Status of the defect formation energy, maximum shift of a host atom and outward shift of the neighbours calculations for lithium vacancies

So far I have finished 11 lithium vacancies. The table shows their defect formation energy, maximum shift of a host atom and outward shift of the neighbours, all calculated with SevenNet-0 in SevenNet.

```
crystal	crystal structure	defect	defect formation energy (eV)	max. shift of a host atom (Å)	mean outward shift of neighbours (Å)
RbLiSe	P4/nmm	Li vacancy, cell of 23 atoms	2.205	0.175	0.13
LiC6	P6/mmm	Li vacancy, cell of 41 atoms	-0.214	0.040	0.03
LiBr	rock salt	Li vacancy, cell of 53 atoms	2.485	0.101	0.08
LiAl2Ni	Heusler	Li vacancy, cell of 31 atoms	0.268	0.121	-0.12
LiCl	rock salt	Li vacancy, cell of 31 atoms	3.713	0.076	0.08
LiInO	Cmmm	Li vacancy, −0.8% biaxial strain in the (110) plane, cell of 23 atoms	2.208	0.219	0.17
Li2IrReO6	R-3	Li vacancy, cell of 39 atoms	2.709	0.100	0.10
LiAlO2	R-3m	Li vacancy, −0.75% biaxial strain in the (0001) plane, cell of 27 atoms	4.237	0.066	0.05
Li2TaNbO6	R3	Li vacancy (site 2 of 2), cell of 39 atoms	4.338	0.132	0.10
Li3Al2GaO6	C2/m	Li vacancy (site 1 of 2), cell of 35 atoms	4.044	0.071	0.05
BaLiH3	cubic perovskite	Li vacancy, cell of 39 atoms	1.700	0.153	0.15
```

Broadly, a crystal with a larger maximum shift of a host atom also has a larger outward shift of the neighbours in these results. I note an exception in the Li vacancy in LiAl2Ni compared with the Li vacancy in LiCl: its maximum shift of a host atom is larger (0.121 Å versus 0.076 Å), while its outward shift of the neighbours is smaller (-0.12 Å versus 0.08 Å). The outward shift of the neighbours ranges from -0.12 Å for the Li vacancy in LiAl2Ni to 0.17 Å for the Li vacancy in LiInO. The mean outward shift of the neighbours differs between the two groups, at -0.01 Å for the 3 crystals that contain aluminium and 0.11 Å for all others. Each defect here is neutral, and its energy assumes that atoms are exchanged with the pure elements.